Point defects in crystals that contain titanium: change in volume per atom and density of states near the Fermi level

So what we're looking at is change in volume per atom and density of states near the Fermi level for 13 point defects in crystals that contain titanium, all calculated with r2SCAN in VASP.

<table>
<tr><th>crystal</th><th>crystal structure</th><th>defect</th><th>change in volume (%)</th><th>DOS within 0.4 eV of the Fermi level (states/eV per atom)</th></tr>
<tr><td>ZrTiNO</td><td>R3m</td><td>25% Nb</td><td>1.79</td><td>0.395</td></tr>
<tr><td>TiCr2</td><td>cubic Laves</td><td>V-doped, cell of 24 atoms</td><td>−0.88</td><td>0.581</td></tr>
<tr><td>Ti5Si3</td><td>P6_3/mcm</td><td>5% Nb</td><td>0.09</td><td>0.667</td></tr>
<tr><td>Ti3GeC2</td><td>P6_3/mmc</td><td>5.56% Zr</td><td>1.44</td><td>0.299</td></tr>
<tr><td>Ti</td><td>P6/mmm</td><td>11.1% Sc</td><td>3.44</td><td>1.031</td></tr>
<tr><td>TiSiGe</td><td>Fdd2</td><td>25% Zr</td><td>4.31</td><td>0.329</td></tr>
<tr><td>TiMo3CN3</td><td>P3m1</td><td>16.7% B</td><td>2.60</td><td>0.454</td></tr>
<tr><td>Ti2GeC</td><td>P6_3/mmc</td><td>12.5% Si</td><td>3.38</td><td>0.415</td></tr>
<tr><td>TiMoCN</td><td>P3m1</td><td>In-doped, cell of 36 atoms</td><td>2.10</td><td>0.483</td></tr>
<tr><td>Ti2W5</td><td>Fmmm</td><td>25% Zr</td><td>1.97</td><td>0.767</td></tr>
<tr><td>Zr3HfTi2N6</td><td>Amm2</td><td>16.7% O</td><td>0.14</td><td>0.366</td></tr>
<tr><td>Ti2SbP</td><td>P6_3/mmc</td><td>25% Cd</td><td>0.46</td><td>0.561</td></tr>
<tr><td>Ti2AlN</td><td>P6_3/mmc</td><td>25% Ga</td><td>−0.29</td><td>0.420</td></tr>
</table>

Among these crystals, TiSiGe with 25% Zr has the largest change in volume per atom, 4.31 %, while V-doped TiCr2 has the smallest, −0.88 %. If you try to match change in volume per atom against density of states near the Fermi level, nothing systematic comes out here. Take the 3 crystals that contain germanium. Their mean change in volume per atom is 3.04 %. For the remaining crystals it's 1.14 %.